# Worked example: minimum optical phonon frequency and formation energy of crystals of space group Imm2 that contain sulfur

The table below lists the minimum optical phonon frequency and formation energy of 9 crystals of space group Imm2 that contain sulfur, all calculated with PET-OMAD-S in UPET.

| crystal | min. optical phonon at Γ (cm⁻¹) | formation energy (eV/atom) |
|---|---|---|
| GeSb2Te2S2 | −108 | −0.0797 |
| GeBi2Te2S2 | −117 | −0.1482 |
| Hg3TeSeS | 11 | −0.1588 |
| Cd3TeSeS | 33 | −0.5044 |
| Zn3Hg2SeS4 | 24 | −0.5374 |
| Zn3TeSeS | 53 | −0.5979 |
| ZnCd2S3 | 53 | −0.6901 |
| Zn7Se6S | 40 | −0.6924 |
| MgCd2Se2S | 41 | −0.8217 |

- Of all the crystals listed, GeSb2Te2S2 has the highest formation energy, −0.0797 eV/atom, while MgCd2Se2S has the lowest, −0.8217 eV/atom.
- Here the two properties run against each other: where the formation energy is higher, the minimum optical phonon frequency is usually lower.
- An exception appears with Zn3TeSeS and Zn7Se6S. Although Zn3TeSeS has the higher formation energy (−0.5979 eV/atom against −0.6924 eV/atom), its minimum optical phonon frequency of 53 cm⁻¹ is higher than the 40 cm⁻¹ of Zn7Se6S.
- Splitting the table helps here. The 5 crystals that contain tellurium average −0.2978 eV/atom in formation energy, while the rest average −0.6854 eV/atom.

Look at the signs in the phonon table. Any negative entry is how an imaginary frequency is written, and an imaginary frequency tells us the structure is not stable in this form.